Calculated transverse speed of sound and maximum zone-centre phonon frequency without LO shift: crystals of space group Pm

The table below collects the transverse speed of sound and maximum zone-centre phonon frequency without LO shift for 20 crystals of space group Pm, computed with PET-OMat-S in UPET.

```
crystal        transverse speed of sound (km/s)  max. phonon at Γ, no LO shift (cm⁻¹)
AgAuPdSn                                    1.3                                   156
Cs3KAg2As2                                  1.1                                   200
NiCu5Sn2                                    2.3                                   223
Ge3PbTe2SeS                                 1.6                                   249
Co2PdRuGe4                                  2.7                                   286
GaIn3Sb2AsP                                 2.2                                   300
ZrPt7Si5Ge3                                 1.9                                   376
Pd2PtIrSi4                                  2.7                                   401
Zr2HfNbSi4                                  3.7                                   404
Ta2WMoP4                                    2.9                                   405
CoPt7Si8                                    2.3                                   427
CoRu3Si3Ge                                  3.4                                   428
Al4TeSeS2                                   2.3                                   444
Nb3Ir3Si2GeSn                               1.8                                   450
HfV2WSi4                                    3.3                                   450
AlGa5As5N                                   2.9                                   483
Mg2CdCoO4                                   2.8                                   568
Ge2SnN4                                     3.2                                   843
Si2Ge3SnN8                                  3.9                                   936
SiGeSnN4                                    3.2                                   970
```

Nothing in the table has a maximum zone-centre phonon frequency without LO shift above that of SiGeSnN4, 970 cm⁻¹, or below that of AgAuPdSn, 156 cm⁻¹. On the whole, transverse speed of sound and maximum zone-centre phonon frequency without LO shift go up together, in the sense that crystals whose transverse speed of sound is higher mostly have a higher maximum zone-centre phonon frequency without LO shift. Take Zr2HfNbSi4 and Mg2CdCoO4, though. The transverse speed of sound of Zr2HfNbSi4 is higher, 3.7 km/s to 2.8 km/s, but its maximum zone-centre phonon frequency without LO shift, at 404 cm⁻¹, is lower than the 568 cm⁻¹ of Mg2CdCoO4.